Calculated mean nearest-neighbour distances of crystals of three elements

Consider the following 12 crystals of three elements. Their mean nearest-neighbour distances were calculated using VASP at the PBEsol level, and the results are given in the table. The mean atomic mass is simply worked out from the formula, and so stands apart from the calculated values.

| crystal | structure | mean nearest-neighbour distance (Å) | mean atomic mass (u) |
|---|---|---|---|
| Ta2CoCu | Amm2 | 2.5142 | 121 |
| ScPbS2 | P4/mmm | 2.7841 | 79 |
| Sr2MnO3 | C2/c | 2.1391 | 46 |
| LaGa5Pt | P4/mmm | 2.7229 | 98 |
| Li3AgH4 | R-3m | 2.0381 | 17 |
| TaNbSe5 | C2/m | 2.4904 | 96 |
| NbSiBi | P4/nmm | 2.7251 | 110 |
| ScNbNi2 | Pm | 2.5899 | 64 |
| CoNi2O3 | P-3m1 | 2.0595 | 37 |
| TaCu6W | P4/mmm | 2.5764 | 93 |
| Eu2AuPt | Heusler | 3.0959 | 174 |
| TaZn2Ru | Heusler | 2.6357 | 103 |

At one end of the range of mean nearest-neighbour distances stands Eu2AuPt, with 3.0959 Å. At the other end is Li3AgH4, with 2.0381 Å. The mean atomic mass and the mean nearest-neighbour distance broadly rise together: the crystals with a higher mean atomic mass are, for the most part, those with a larger mean nearest-neighbour distance.

This does not hold for every pair. Although the mean atomic mass of Ta2CoCu (121 u) is higher than that of ScPbS2 (79 u), the mean nearest-neighbour distance of Ta2CoCu is smaller: 2.5142 Å against 2.7841 Å. A further case runs against the trend. For TaNbSe5 the mean atomic mass is 96 u and for ScNbNi2 it is 64 u, so TaNbSe5 has the higher mean atomic mass. Even so, the mean nearest-neighbour distance of TaNbSe5, 2.4904 Å, is smaller than the 2.5899 Å of ScNbNi2.